The table below summarises the density and lattice parameter c of 11 crystals of space group Pca2_1. All values were obtained from MACE-MPA-0 calculations performed in MACE 0.3.16.

| crystal | density (g/cm³) | c (Å) |
|---|---|---|
| LiSiNO | 2.7 | 4.785 |
| TiS2 | 3.6 | 5.766 |
| LiGeNO | 4.0 | 5.042 |
| ZrS2 | 4.3 | 6.183 |
| GaInP2 | 4.3 | 6.611 |
| GaAlN2 | 4.6 | 5.149 |
| TiNbO4 | 4.8 | 5.628 |
| ZrO2 | 5.8 | 5.174 |
| HfS2 | 6.8 | 6.126 |
| CdSnO3 | 7.2 | 5.583 |
| WMoC | 12.8 | 5.232 |

The lattice parameter c and the density do not appear to be related in any systematic way here. A monotonic increase in the density is found for TiS2 3.6 g/cm³, ZrS2 4.3 g/cm³, HfS2 6.8 g/cm³, whose members differ by one element from the same group. ZrO2 and WMoC have nearly the same lattice parameter c (5.174 Å and 5.232 Å) but clearly different values of the density (5.8 g/cm³ and 12.8 g/cm³). WMoC shows the highest density of the set (12.8 g/cm³). At the other end lies LiSiNO, with 2.7 g/cm³.